Here we compare 10 point defects in crystals that contain indium. For each one the table gives the maximum shift of a host atom, defect formation energy and outward shift of the neighbours. The values come from PET-OMAD-S calculations in UPET.

```
crystal	crystal structure	defect	max. shift of a host atom (Å)	defect formation energy (eV)	mean outward shift of neighbours (Å)
InPd	P4/mmm	In vacancy, +1% biaxial strain in the (001) plane, cell of 31 atoms	0.2	1.4	0.07
GaInSb2	P-4m2	Ga-on-In antisite, cell of 32 atoms	0.1	-0.1	-0.13
Li3GaIn	R3m	Li vacancy (next to 3 Ga, 4 In and 7 Li), cell of 34 atoms	0.6	0.8	-0.13
AlIn3As4	R3m	As-on-In antisite (site 3 of 3), cell of 32 atoms	0.1	1.5	-0.05
AlGa2InSb4	Pmm2	Ga-on-Sb antisite (next to 2 Al and 2 Ga), −1.6% biaxial strain in the (001) plane, cell of 32 atoms	0.2	1.5	-0.18
AlInP2	Pmc2_1	Al vacancy, cell of 31 atoms	0.4	4.9	-0.22
Al3In3Sb5As	Pm	Al vacancy (next to 4 Sb), cell of 23 atoms	0.8	2.1	-0.31
InTlS2	R-3m	In-on-Tl antisite, cell of 28 atoms	0.0	0.3	-0.02
Zr3HfIn6Au6	I-42m	In vacancy (next to 6 Au, 1 Hf, 2 In and 3 Zr), cell of 31 atoms	0.3	1.5	-0.07
Al2Ga2InSb5	R3m	Al-on-Ga antisite (site 2 of 2), cell of 30 atoms	0.0	0.0	0.01
```

The In vacancy in InPd has the largest outward shift of the neighbours in the table, at 0.07 Å. The Al vacancy in Al3In3Sb5As has the smallest, at -0.31 Å. Crystals with a larger maximum shift of a host atom mostly have a smaller outward shift of the neighbours. An exception is the In vacancy in InPd against the Ga-on-In antisite in GaInSb2. Its maximum shift of a host atom is larger (0.2 Å against 0.1 Å), yet its outward shift of the neighbours is larger (0.07 Å against -0.13 Å). All defects here are neutral, and we take their energies for atoms exchanged with the pure elements.